### Crystals of space group R3m and their computed Fermi velocity and lattice parameter a

Here is what I got for 13 crystals of space group R3m. The table lists their Fermi velocity and lattice parameter a, all calculated with rev-vdW-DF2 in CP2K 2026.2.

```
crystal  mean Fermi velocity (×10⁵ m/s)   a (Å)
NbTeS                              1.94  3.5221
La2CoNi                            2.27  4.0063
TaSe2                              2.60  3.4524
TaS2                               2.60  3.3183
RuSnN2                             2.61  3.2702
AlAuN2                             2.78  3.1898
CdSiP2                             3.29  3.9657
ZrWBC                              4.63  3.2130
TiTaC2                             4.96  3.3716
Li2Pd                              7.55  2.8398
SnGeSiC                            7.99  3.1278
Li2Zn                              8.06  2.8919
Li2Ag                              8.95  2.9623
```

The Fermi velocity and the lattice parameter a run against each other fairly well: a higher Fermi velocity mostly means a smaller lattice parameter a, with some exceptions. It doesn't hold for every pair. For CdSiP2 I get a Fermi velocity of 3.29 ×10⁵ m/s and a lattice parameter a of 3.9657 Å, for TaS2 a Fermi velocity of 2.60 ×10⁵ m/s and a lattice parameter a of 3.3183 Å, so CdSiP2 has the higher Fermi velocity but its lattice parameter a is larger. I also see this with TiTaC2 compared to AlAuN2. The Fermi velocity of TiTaC2 is higher, 4.96 ×10⁵ m/s against 2.78 ×10⁵ m/s, while its lattice parameter a is larger, 3.3716 Å against 3.1898 Å.